**Calculated lattice thermal conductivity at 300 K and maximum zone-centre phonon frequency without LO shift across crystals of three elements**

For 6 crystals of three elements, we calculated lattice thermal conductivity at 300 K and maximum zone-centre phonon frequency without LO shift with r2SCAN as implemented in VASP, and the results are collected below. The mean atomic mass column is not a result of the calculations but follows from the formula.

\begin{tabular}{lrrrr}
\hline
crystal & structure & lattice thermal conductivity at 300 K (W/(m K)) & mean atomic mass (u) & max. phonon at Γ, no LO shift (cm⁻¹) \\
\hline
MgCd2O3 & P-3m1 & 6 & 49.5 & 522.23 \\
Si7GeC8 & F-43m & 205 & 22.8 & 839.32 \\
MgCN2 & R-3m & 28 & 16.1 & 2176.01 \\
Al2TeSe4 & I4/m & 5 & 71.1 & 418.75 \\
Sr2CaS3 & P-3m1 & 8 & 51.9 & 293.13 \\
Al3InAs4 & I-42m & 28 & 61.9 & 374.34 \\
\hline
\end{tabular}

The maximum zone-centre phonon frequency without LO shift runs from 293.13 cm⁻¹ for Sr2CaS3 up to 2176.01 cm⁻¹ for MgCN2. For most of these crystals, a higher maximum zone-centre phonon frequency without LO shift goes along with a lower mean atomic mass. The tendency does not hold for Al2TeSe4 compared with Sr2CaS3. Although the maximum zone-centre phonon frequency without LO shift of Al2TeSe4 is higher, at 418.75 cm⁻¹ against 293.13 cm⁻¹, its mean atomic mass of 71.1 u is higher than the 51.9 u of Sr2CaS3.